Listed below are 8 films that contain cobalt together with their net spin moment per atom, density of states near the Fermi level, maximum atomic orbital moment and surface energy. Each value is the result of a PBEsol+SOC calculation performed in VASP 6.6.1. The geometries were taken from an earlier relaxation carried out with PBEsol.

```
crystal        crystal structure    film  net moment per atom (μB)  DOS within 0.2 eV of the Fermi level (states/eV per atom)  max. orbital moment of an atom (μB)  surface energy (J/m²)
CoNi(110)                 P4/mmm   5.1 Å                      1.26                                                       1.58                                0.140                   2.84
CoNi2(0001)                P-3m1   6.0 Å                      1.06                                                       1.33                                0.074                   2.17
Co4Ni(001)                  C2/m  10.5 Å                      1.48                                                       1.28                                0.124                   3.10
Co3Rh(311)            Cu3Au type   4.3 Å                      1.61                                                       1.27                                0.107                   2.70
Ti2Co(100)                I4/mmm  11.8 Å                      0.16                                                       1.17                                0.041                   2.61
TiCoGe(10-10)              P-62m   5.3 Å                      0.13                                                       1.12                                0.055                   2.76
MnAlCo2(110)             Heusler   6.0 Å                      1.10                                                       1.01                                0.037                   2.70
Mn2GaCo(110)               F-43m   4.0 Å                      2.09                                                       0.66                                0.061                   2.42
```

Crystals with a larger maximum atomic orbital moment tend to have a higher density of states near the Fermi level as well, although the relation is not strict. The tendency does not hold for Mn2GaCo(110) and Ti2Co(100): with 0.061 μB the maximum atomic orbital moment of Mn2GaCo(110) is larger than the 0.041 μB of Ti2Co(100), while the density of states near the Fermi level of Mn2GaCo(110), 0.66 states/eV per atom, is lower than that of Ti2Co(100), 1.17 states/eV per atom. For the 3 crystals that contain nickel, the density of states near the Fermi level averages 1.40 states/eV per atom. The corresponding figure for the other crystals is 1.05 states/eV per atom.